Computed gap between filled and empty levels and maximum atomic spin moment of aluminium vacancies

Covered here: 14 aluminium vacancies, each with its gap between filled and empty levels and maximum atomic spin moment as calculated by r2SCAN in the unnamed code.

| crystal | crystal structure | defect | gap between filled and empty levels (eV) | max. spin moment of an atom (μB) |
|---|---|---|---|---|
| ScAlO3 | R3c | Al vacancy, cell of 39 atoms | 0.57 | 0.51 |
| LaYAl2O6 | R32 | Al vacancy, cell of 39 atoms | 0.65 | 0.53 |
| Al4GaInN6 | Cm | Al vacancy (site 1 of 4), cell of 23 atoms | 0.15 | 0.53 |
| Ga3AlN4 | P3m1 | Al vacancy, cell of 31 atoms | 0.57 | 0.60 |
| Al2O3 | R-3 | Al vacancy (site 1 of 3), cell of 69 atoms | 0.00 | 0.32 |
| Sc3AlN4 | Cmmm | Al vacancy, cell of 31 atoms | 0.00 | 0.17 |
| Al2S3 | Cc | Al vacancy (site 2 of 2), cell of 29 atoms | 0.00 | 0.22 |
| ScAlBi2O6 | R3 | Al vacancy, cell of 39 atoms | 0.00 | 0.05 |
| AlGa3O6 | R3 | Al vacancy, cell of 39 atoms | 0.20 | 0.53 |
| Mg2Al3GaO8 | R-3m | Al vacancy, cell of 27 atoms | 0.00 | 0.49 |
| Cs3AlF6 | Fm-3m | Al vacancy, cell of 39 atoms | 0.61 | 0.41 |
| Al3GaO6 | Cm | Al vacancy (site 2 of 3), cell of 29 atoms | 0.56 | 0.74 |
| MgAl2H8 | – | Al vacancy, sheet, cell of 43 atoms | 2.50 | 0.69 |
| AlGaInN3 | Cm | Al vacancy (site 1 of 2), cell of 23 atoms | 0.21 | 0.64 |

As a rule, though not always, the entries with a larger gap between filled and empty levels also show a larger maximum atomic spin moment. The Al vacancy in LaYAl2O6 and the Al vacancy in Al3GaO6 run against this tendency: the Al vacancy in LaYAl2O6 has the larger gap between filled and empty levels of the two (0.65 eV against 0.56 eV), yet its maximum atomic spin moment is smaller (0.53 μB against 0.74 μB). Also against the trend: the Al vacancy in Cs3AlF6 has a larger gap between filled and empty levels than the Al vacancy in Al4GaInN6 (0.61 eV vs. 0.15 eV) but a smaller maximum atomic spin moment (0.41 μB vs. 0.53 μB).